**Table of mean nearest-neighbour distance, density and band gap, crystals that contain oxygen**

The table lists 11 crystals that contain oxygen with their mean nearest-neighbour distance, density and band gap, calculated with PBE+U in the unnamed code. The column of mean atomic mass was obtained from the formula alone.

```
crystal	mean nearest-neighbour distance (Å)	mean atomic mass (u)	density (g/cm³)	band gap (eV)
Hf3TiO8 (I-42m)	1.99	59	8.8	3.8
CdO (rock salt)	2.38	64	7.9	0.0
La2HfPbO6 (R-3)	2.21	76	7.6	2.6
Li2WPbO6 (P4/m)	2.03	50	6.7	0.0
HfTi3O8 (I-42m)	1.92	38	5.9	2.9
LiInO2 (R-3m)	2.23	38	5.6	2.2
MgTa2O6 (Amm2)	1.88	54	5.1	3.7
LiCoO2 (R-3m)	1.98	24	4.9	2.9
ZnCO3 (R-3c)	1.46	25	4.2	3.8
TiSiO4 (P4_122)	1.69	23	1.9	3.8
Li2O (Pn-3m)	1.80	10	1.4	2.7
```

CdO has the largest mean nearest-neighbour distance (2.38 Å) and ZnCO3 the smallest mean nearest-neighbour distance (1.46 Å). As a rule, the mean nearest-neighbour distance rises with the density in this table. Hf3TiO8 and LiInO2 run against this. Hf3TiO8 has the higher density (8.8 g/cm³ against 5.6 g/cm³), but its mean nearest-neighbour distance, 1.99 Å, is smaller than the 2.23 Å of LiInO2. A further exception is found for ZnCO3 and Li2O: ZnCO3 has the higher density (4.2 g/cm³ against 1.4 g/cm³), yet its mean nearest-neighbour distance is smaller than that of Li2O (1.46 Å against 1.80 Å).